### Band gaps of crystals that contain oxygen

We calculate the band gaps of 8 crystals that contain oxygen. We use LDA and run the calculations in GPAW 26.7.0. The table below shows the results. r2SCAN provides the relaxed structures. The calculations here start from them. Mean atomic mass is a property of the formula. It is not an output of the calculations. As a rule, LDA underestimates band gaps compared with measurement.

\begin{tabular}{lrrr}
\hline
crystal & structure & band gap (eV) & mean atomic mass (u) \\
\hline
SnSiO4 & Cmmm & 1.9 & 35 \\
Ga2CdO4 & spinel & 1.7 & 45 \\
HfTiPb2O6 & Fm-3m & 2.2 & 74 \\
Ti3SiO8 & Immm & 1.5 & 25 \\
Al3GaO6 & R3 & 4.9 & 25 \\
LuVO4 & I4\_1/a & 2.5 & 48 \\
WMoO6 & P4cc & 0.8 & 47 \\
TiSi3O8 & C2/m & 1.7 & 22 \\
\hline
\end{tabular}

The band gap neither rises nor falls in any clear way with the mean atomic mass here. Al3GaO6 has the largest band gap in the table, at 4.9 eV. WMoO6 has the smallest, at 0.8 eV.